Calculated longitudinal speed of sound, estimated Vickers hardness and Poisson's ratio for crystals that contain tin

This file covers 10 crystals that contain tin. Their longitudinal speed of sound, estimated Vickers hardness and Poisson's ratio are results of calculations with SevenNet-0 in SevenNet, not measured values. Unlike the other columns, the mean atomic mass is obtained from the formula alone.

```
crystal           longitudinal speed of sound (km/s)  mean atomic mass (u)  estimated Vickers hardness (GPa)  Poisson's ratio
Si5SnC6 (C2)                                    9.31                  27.6                             16.68           0.2688
Si7SnC8 (P3m1)                                  9.42                  25.7                             16.50           0.2613
Si5SnC6 (P3m1)                                  8.99                  27.6                             15.53           0.2662
Ge3Sn3N8 (R-3m)                                 6.43                  49.0                             12.34           0.2949
GeSn2N4 (Pm)                                    5.09                  52.3                              5.59           0.3260
Si4Ge5Sn (Cm)                                   4.76                  59.4                              3.64           0.3343
Si2Ge3Sn (I-4m2)                                4.28                  65.5                              2.86           0.3517
Si3Ge8Sn6C3 (Pm)                                3.95                  70.7                              2.82           0.3548
Si4Ge3Sn3 (Imm2)                                4.27                  68.6                              2.81           0.3535
Ge11Sn (Cm)                                     3.27                  76.5                              1.50           0.3891
```

A higher longitudinal speed of sound goes, for most of the crystals, with a lower mean atomic mass. Values of the longitudinal speed of sound lie between 3.27 km/s, for Ge11Sn, and 9.42 km/s, for Si7SnC8.